For each of 10 films that contain oxygen, the table gives the electron affinity, band gap and ionisation energy as calculated with PBE in SIESTA. The crystal structures used here had been relaxed beforehand with PBEsol.

```
crystal        crystal structure    film  electron affinity (eV)  band gap (eV)  ionisation energy (eV)
TaNO(001)                   C2/m  12.8 Å                    4.27            1.6                     5.9
Ga2O3(100)                  C2/m   6.0 Å                    4.82            2.2                     7.0
WO3(100)                  P4/ncc   5.3 Å                    5.70            2.5                     8.2
MgTa2O6(001)            P4_2/mnm   9.2 Å                    4.80            2.6                     7.4
Al2O3(001)                  C2/m  10.9 Å                    3.79            2.8                     6.6
LaScO3(001)                 Pnma   8.5 Å                    1.88            3.6                     5.4
ZrO2(100)                 Pca2_1   7.9 Å                    3.57            3.6                     7.1
NaNbO3(10-11)                R-3   8.9 Å                    2.33            3.8                     6.1
KLaHf2O6(100)              I-42m  11.4 Å                    1.85            3.8                     5.7
HfO2(100)                 Pca2_1  10.4 Å                    2.85            4.2                     7.0
```

The highest ionisation energy in the table belongs to WO3(100) (8.2 eV), the lowest to LaScO3(001) (5.4 eV). Where the electron affinity is larger, the ionisation energy is mostly higher too. TaNO(001) does not follow this: its electron affinity is larger than that of HfO2(100) (4.27 eV against 2.85 eV), yet its ionisation energy is lower (5.9 eV against 7.0 eV).